**The ionisation energy, maximum atomic spin moment and layer spacing of sheets that contain chlorine**

Here the calculated ionisation energy, maximum atomic spin moment and layer spacing are shown for 14 sheets that contain chlorine. The values come from rev-vdW-DF2 calculations carried out in VASP 6.6.1.

| crystal | form | ionisation energy (eV) | max. spin moment of an atom (μB) | layer spacing (Å) |
|---|---|---|---|---|
| Ni2BrCl3 | 2 layers | 6.35 | 1.43 | 5.89 |
| FeCl3 | 2 layers | 7.22 | 3.83 | 5.80 |
| MnCdCl4 | 2 layers | 6.54 | 4.44 | 5.86 |
| MnNi2Cl6 | 2 layers | 6.27 | 4.41 | 5.79 |
| Ag2ReCl6 | 2 layers | 6.34 | 2.27 | 5.47 |
| NiCl2 | 2 layers | 6.64 | 1.42 | 5.71 |
| MoCl3 | 2 layers | 5.46 | 0.80 | 6.09 |
| CrClO | 2 layers | 5.80 | 2.83 | 7.77 |
| TiNiCl6 | 2 layers | 7.02 | 1.39 | 5.75 |
| CoCl2 | parallel, Cl over Co | 6.39 | 2.48 | 5.76 |
| CdCoCl4 | 2 layers | 6.64 | 2.50 | 5.76 |
| MnCl2 | 3 layers | 6.41 | 4.44 | 5.84 |
| MnGeCl6 | 2 layers | 6.41 | 4.37 | 5.79 |
| NiCl2O8 | 2 layers | 8.12 | 1.58 | 7.35 |

The values in the table do not show any clear tendency linking the ionisation energy with the layer spacing. Of the crystals in the table, CrClO has the largest layer spacing, at 7.77 Å, and Ag2ReCl6 has the smallest, at 5.47 Å.